# Table of layer spacing and interlayer binding energy for sheets that contain sulfur

This table contains calculated layer spacing and interlayer binding energy for 10 sheets that contain sulfur. Method: PET-MAD-S 1.6+D3(BJ). Code: UPET.

```
crystal	form	layer spacing (Å)	binding energy of the two layers (J/m²)
GaS	parallel, S over S	8.3208	0.173
WS2	turned 180°, S over W	6.1673	0.459
GaSbSe2S	turned 180°, Se over S	9.9350	0.212
In2SeS	turned 180°, Se over a hollow	8.1908	0.286
BiSbS3	parallel, S over Bi	9.3279	0.334
ZrS2	parallel, S over a deeper S	5.7777	0.337
GaInS2	turned 180°, S over Ga	7.9724	0.306
HfS2	turned 180°, S over Hf	5.9257	0.312
GaInSeS	turned 180°, S over Ga	8.0906	0.299
HfSeS	parallel, S over S	6.0136	0.334
```

Extremes of layer spacing: maximum 9.9350 Å (GaSbSe2S), minimum 5.7777 Å (ZrS2). Crystals with a higher interlayer binding energy tend to have a smaller layer spacing.

An exception is BiSbS3: its interlayer binding energy is higher than that of GaInSeS (0.334 J/m² against 0.299 J/m²), yet its layer spacing is larger (9.3279 Å against 8.0906 Å). The tendency also fails for WS2 relative to HfS2. With a higher interlayer binding energy (0.459 J/m² against 0.312 J/m²), WS2 has a layer spacing of 6.1673 Å, which is larger than the 5.9257 Å of HfS2. For the 4 members that contain gallium, the mean layer spacing is 8.5797 Å. For all other members it is 6.9005 Å. BiSbS3 (interlayer binding energy 0.334 J/m²) and ZrS2 (interlayer binding energy 0.337 J/m²) are nearly equal in interlayer binding energy but not in layer spacing, which is 9.3279 Å for BiSbS3 and 5.7777 Å for ZrS2.